Calculated lattice parameter a and density of crystals with the wurtzite structure

For 7 crystals with the wurtzite structure, the lattice parameter a and density given below were calculated at the rSCAN level using VASP. The mean atomic mass column follows from the formulas and is not an outcome of the calculations.

| crystal | mean atomic mass (u) | a (Å) | density (g/cm³) |
|---|---|---|---|
| BeO | 12.51 | 2.69 | 3.04 |
| SiGe | 50.36 | 3.91 | 3.91 |
| InN | 64.41 | 3.54 | 6.86 |
| InP | 72.90 | 4.17 | 4.71 |
| SiSn | 73.40 | 4.25 | 4.46 |
| InAs | 94.87 | 4.31 | 5.52 |
| InSb | 118.29 | 4.63 | 5.57 |

The lattice parameter a ranges from 2.69 Å for BeO to 4.63 Å for InSb. As a rule, though not without exception, the crystals with a larger lattice parameter a also show a higher mean atomic mass. SiGe and InN run against this tendency. The lattice parameter a of SiGe is larger (3.91 Å against 3.54 Å), yet its mean atomic mass is lower (50.36 u against 64.41 u). Separating the table into the 4 crystals that contain indium and the rest gives mean values of lattice parameter a of 4.16 Å and 3.62 Å, respectively.